Work function and density of states near the Fermi level across films with (001) faces, calculated values

I ran LDA calculations in GPAW for 12 films with (001) faces and collected their work function and density of states near the Fermi level in the table below. The crystal structures were relaxed beforehand with PBEsol.

| crystal | crystal structure | film | work function (eV) | DOS within 0.2 eV of the Fermi level (states/eV per atom) |
|---|---|---|---|---|
| Ba2RuO4(001) | I4/mmm | 20.0 Å | 2.325 | 0.6 |
| LiCoAs(001) | P4/nmm | 18.2 Å | 2.968 | 0.8 |
| TiTa2N3(001) | I4/mmm | 19.5 Å | 3.324 | 0.4 |
| Ba3Pt2Si3Ge(001) | – | 10 Å, Ge at the surface | 3.367 | 0.5 |
| TiB(001) | Pnma | 6.8 Å | 3.885 | 0.8 |
| V(001) | bcc | 7.4 Å | 4.000 | 1.1 |
| Hf2Au(001) | I4/mmm | 5.8 Å | 4.204 | 2.0 |
| NbWSi4(001) | – | 12 Å, Si at the surface | 4.464 | 0.4 |
| TiCuRu(001) | – | 9 Å, Ru at the surface | 4.762 | 0.8 |
| Co3Cu(001) | – | 8 Å, Cu at the surface | 5.295 | 1.2 |
| Au4Pd(001) | C2/m | 18.0 Å | 5.436 | 0.4 |
| HfSnSe4(001) | I4_1/a | 13.7 Å | 5.949 | 0.3 |

No crystal in the table exceeds HfSnSe4(001) in work function (5.949 eV), and none falls below Ba2RuO4(001) (2.325 eV). Knowing the work function of a crystal in this set tells me little about its density of states near the Fermi level.